### Mean nearest-neighbour distance, effective electron mass and effective hole mass for a set of crystals of three elements

The table below lists the mean nearest-neighbour distance, effective electron mass and effective hole mass of 12 crystals of three elements, calculated with LDA in GPAW.

<table>
<tr><th>crystal</th><th>structure</th><th>mean nearest-neighbour distance (Å)</th><th>electron mass (mₑ)</th><th>hole mass (mₑ)</th></tr>
<tr><td>LiHF2</td><td>R-3m</td><td>1.347</td><td>0.8</td><td>3.517</td></tr>
<tr><td>AlInO3</td><td>R3c</td><td>1.919</td><td>0.3</td><td>2.631</td></tr>
<tr><td>Ge2SiN4</td><td>P2_1/m</td><td>1.772</td><td>0.4</td><td>1.407</td></tr>
<tr><td>LaLuO3</td><td>P3m1</td><td>2.248</td><td>1.1</td><td>1.155</td></tr>
<tr><td>Li2PtH4</td><td>I4/mmm</td><td>1.791</td><td>0.3</td><td>1.007</td></tr>
<tr><td>In2CdS4</td><td>spinel</td><td>2.518</td><td>0.1</td><td>0.905</td></tr>
<tr><td>HfPtS4</td><td>P2/m</td><td>2.417</td><td>0.4</td><td>0.532</td></tr>
<tr><td>SiGe5C6</td><td>P31m</td><td>1.926</td><td>0.3</td><td>0.515</td></tr>
<tr><td>Al2SeS</td><td>P6_3mc</td><td>2.365</td><td>0.5</td><td>0.465</td></tr>
<tr><td>SiPbC2</td><td>P3m1</td><td>1.988</td><td>0.3</td><td>0.276</td></tr>
<tr><td>CaMg2Sb2</td><td>P-3m1</td><td>2.879</td><td>0.3</td><td>0.207</td></tr>
<tr><td>Ca3AsN</td><td>Pm-3m</td><td>2.521</td><td>0.2</td><td>0.183</td></tr>
</table>

By and large, effective hole mass decreases as mean nearest-neighbour distance increases across these crystals. Against the tendency, In2CdS4 shows a larger mean nearest-neighbour distance than SiPbC2 (2.518 Å vs. 1.988 Å), while its effective hole mass is larger (0.905 mₑ vs. 0.276 mₑ). The largest mean nearest-neighbour distance in the table belongs to CaMg2Sb2 (2.879 Å), the smallest to LiHF2 (1.347 Å). Similar mean nearest-neighbour distance does not guarantee similar effective hole mass: AlInO3 (1.919 Å, 2.631 mₑ) and SiGe5C6 (1.926 Å, 0.515 mₑ) are a case in point.